The table lists the longitudinal speed of sound, Young's modulus, minimum optical phonon frequency and Poisson's ratio of 11 crystals of space group P2/m, all calculated with MACE-MPA-0 in MACE.

| crystal | longitudinal speed of sound (km/s) | Young's modulus (GPa) | min. optical phonon at Γ (cm⁻¹) | Poisson's ratio |
|---|---|---|---|---|
| FeNiS4 | 6.839 | 185.9 | 128.7 | 0.25 |
| Sc5InN6 | 8.629 | 334.8 | 121.5 | 0.20 |
| TiTaNb2C4 | 8.250 | 498.4 | 117.6 | 0.24 |
| MnFeNi3Pd3 | 5.306 | 195.9 | 96.9 | 0.30 |
| CoCu5 | 4.917 | 147.3 | 91.2 | 0.32 |
| Mg4HfSnO8 | 6.829 | 200.4 | 81.4 | 0.27 |
| Al5Ag | 5.234 | 60.3 | 69.8 | 0.38 |
| Ti3TaO8 | 7.101 | 212.7 | 60.3 | 0.30 |
| ZnGaFe6 | 5.479 | 162.2 | 53.4 | 0.32 |
| HfZn4SnO8 | 5.831 | 152.6 | 47.8 | 0.33 |
| CuAuSnBi | 2.938 | 51.9 | 29.8 | 0.37 |

We find the highest Poisson's ratio for Al5Ag, at 0.38, and the lowest Poisson's ratio for Sc5InN6, at 0.20. Crystals with a higher Young's modulus mostly have a lower Poisson's ratio. The tendency fails for Ti3TaO8 against FeNiS4: the Young's modulus of Ti3TaO8 is higher (212.7 GPa versus 185.9 GPa), and still its Poisson's ratio is higher (0.30 versus 0.25).